## Maximum atomic spin moment and maximum gap near the Fermi level for a set of point defects in crystals that contain oxygen

Data: maximum atomic spin moment and maximum gap near the Fermi level of 14 point defects in crystals that contain oxygen, each value calculated in VASP 6.6.1 with r2SCAN.

```
crystal    crystal structure                                        defect  max. spin moment of an atom (μB)  max. gap near the Fermi level (eV)
Bi2SeO2               I4/mmm                    Co-doped, cell of 25 atoms                               1.8                               0.659
TaFePb2O6              Fm-3m                  Pb vacancy, cell of 39 atoms                               3.9                               0.799
Fe2Se3O9              P6_3/m           Fe-on-Se antisite, cell of 28 atoms                               4.1                               0.831
MgNiO3                   R-3              H interstitial, cell of 41 atoms                               0.8                               0.972
NbVO5                     Cm                    Hf-doped, cell of 28 atoms                               0.7                               1.100
NiMoO4                  P2/c                    Fe-doped, cell of 24 atoms                               3.8                               1.150
SrTiO3      cubic perovskite                    Ir-doped, cell of 40 atoms                               0.6                               1.224
LiTaO3                   R3c                                       16.7% N                               0.6                               1.359
HfTi3O8                 Immm    Ti vacancy (site 1 of 2), cell of 35 atoms                               0.4                               2.033
In2Si2O7                C2/m                    Ge-doped, cell of 33 atoms                               0.4                               2.195
NaTi2BiO6                 R3                    Sb-doped, cell of 40 atoms                               0.2                               2.844
Li2O                    R-3m  25% N, +2% biaxial strain in the (111) plane                               0.6                               4.025
LuAsO4              I4_1/amd                  Lu vacancy, cell of 47 atoms                               0.3                               4.383
HfSiO4              I4_1/amd                                      16.7% Na                               0.4                               4.634
```

In the table, HfSiO4 with 16.7% Na has the largest maximum gap near the Fermi level, at 4.634 eV, and Co-doped Bi2SeO2 has the smallest maximum gap near the Fermi level, at 0.659 eV. A larger maximum gap near the Fermi level generally goes with a smaller maximum atomic spin moment. An exception: Li2O with 25% N, with a larger maximum gap near the Fermi level than the Ti vacancy in HfTi3O8 (4.025 eV against 2.033 eV), has a maximum atomic spin moment of 0.6 μB, which is larger than the 0.4 μB of the Ti vacancy in HfTi3O8.